For 10 crystals of space group R3m, Young's modulus, mean nearest-neighbour distance and elastic constant C11 as calculated with rev-vdW-DF2 using CP2K 2026.2.

```
crystal,Young's modulus (GPa),mean nearest-neighbour distance (Å),C11 (GPa)
LiCSN,13.2,1.4849,18
InSe,36.1,2.6892,62
SnBiSbTe4,52.8,3.1394,70
ScGeBiTe4,56.5,2.9811,73
GeBiSbTe4,55.7,3.0629,75
Al2TeSe,43.0,2.5735,82
Sb2Te2S,64.6,2.9615,83
ScSbTeSe2,62.0,2.8246,87
Ge4Se3S,63.4,2.6099,97
HfSeS,55.8,2.5829,145
```

Sb2Te2S has the highest Young's modulus (64.6 GPa), and LiCSN has the lowest Young's modulus (13.2 GPa). On the whole, the higher the elastic constant C11, the higher the Young's modulus.

For HfSeS the elastic constant C11 is higher than for Sb2Te2S (145 GPa, 83 GPa), but the Young's modulus is lower (55.8 GPa, 64.6 GPa). For Al2TeSe and Sb2Te2S, elastic constant C11 is nearly equal at 82 GPa and 83 GPa, yet Young's modulus is 43.0 GPa and 64.6 GPa. For the 4 crystals that contain antimony, the mean Young's modulus is 58.8 GPa, compared with 44.7 GPa for the rest.

Some of these crystals exist only on paper, and calculations of this kind cannot tell whether they can be made.